# Calculated band gap, shear modulus and Poisson's ratio: crystals of four elements

Here 12 crystals of four elements are listed with band gap, shear modulus and Poisson's ratio. These values were calculated in the unnamed code with r2SCAN+D3(BJ).

| crystal | structure | band gap (eV) | shear modulus (GPa) | Poisson's ratio |
|---|---|---|---|---|
| Mg2TiSiO6 | R3 | 3.947 | 111.76 | 0.263 |
| Sr3LiTaO6 | R-3c | 4.357 | 54.59 | 0.278 |
| Zn2Ge2AsP3 | C2 | 1.347 | 53.18 | 0.238 |
| ScGaAu2O4 | P-3m1 | 0.627 | 50.05 | 0.362 |
| Al3Ga2InP6 | P31m | 1.860 | 49.09 | 0.265 |
| WMoSe3S | P3m1 | 0.783 | 39.19 | 0.211 |
| LuBiS2O | P4/nmm | 1.003 | 31.27 | 0.315 |
| ZrHf2Se2S4 | C2/m | 1.058 | 24.97 | 0.216 |
| TiSn2Se2S4 | C2/m | 0.153 | 21.57 | 0.242 |
| GeSnSe2S2 | P3m1 | 0.322 | 21.51 | 0.251 |
| BiSbSe2S | P2/m | 0.327 | 21.29 | 0.244 |
| ZrHf2Te2S4 | C2/m | 0.605 | 19.70 | 0.227 |

A higher shear modulus mostly goes with a larger band gap. This is a tendency, not a strict rule. The tendency fails for ScGaAu2O4 and ZrHf2Se2S4. The shear modulus is 50.05 GPa for ScGaAu2O4 and 24.97 GPa for ZrHf2Se2S4. The band gap is 0.627 eV for ScGaAu2O4 and 1.058 eV for ZrHf2Se2S4, so that of ScGaAu2O4 is smaller.

Another departure from the tendency involves TiSn2Se2S4 and ZrHf2Te2S4. Of the two, TiSn2Se2S4 has the higher shear modulus (21.57 GPa versus 19.70 GPa). Its band gap is smaller, however, with 0.153 eV versus 0.605 eV for ZrHf2Te2S4. In the table, 7 crystals contain sulfur. Their mean band gap is 0.607 eV, against 2.428 eV for the rest. At 4.357 eV, Sr3LiTaO6 has the largest band gap in the table. At the other end stands TiSn2Se2S4, with 0.153 eV.